We ran MS2 calculations in GPAW 26.7.0 on 8 crystals that contain hydrogen and collected their mean nearest-neighbour distance, minimum direct gap and density in the table below.

\begin{tabular}{lrrrr}
\hline
crystal & structure & mean nearest-neighbour distance (Å) & minimum direct gap (eV) & density (g/cm³) \\
\hline
Li3AlH6 & R-3 & 1.776 & 4.432 & 1.05 \\
MgH2 & rutile & 1.923 & 5.206 & 1.46 \\
RbH & P6\_3/mmc & 2.902 & 3.784 & 2.20 \\
InHF2 & P4/mmm & 1.976 & 2.875 & 3.91 \\
SrAlGeH & P3m1 & 2.120 & 1.429 & 4.03 \\
SrGaSiH & P3m1 & 2.126 & 1.516 & 4.11 \\
SrGaGeH & P3m1 & 2.135 & 0.741 & 5.01 \\
BaGaGeH & P3m1 & 2.166 & 0.329 & 5.52 \\
\hline
\end{tabular}

If you sort by minimum direct gap, you will see the density fall as the minimum direct gap rises for most of the crystals, though not for every one. An exception to watch for is MgH2. Its minimum direct gap of 5.206 eV is above the 4.432 eV of Li3AlH6, and still its density (1.46 g/cm³) is higher than that of Li3AlH6 (1.05 g/cm³). The mean minimum direct gap is 0.833 eV among the 3 crystals that contain germanium and 3.563 eV among the rest. The largest minimum direct gap belongs to MgH2, with 5.206 eV, and the smallest minimum direct gap to BaGaGeH, with 0.329 eV.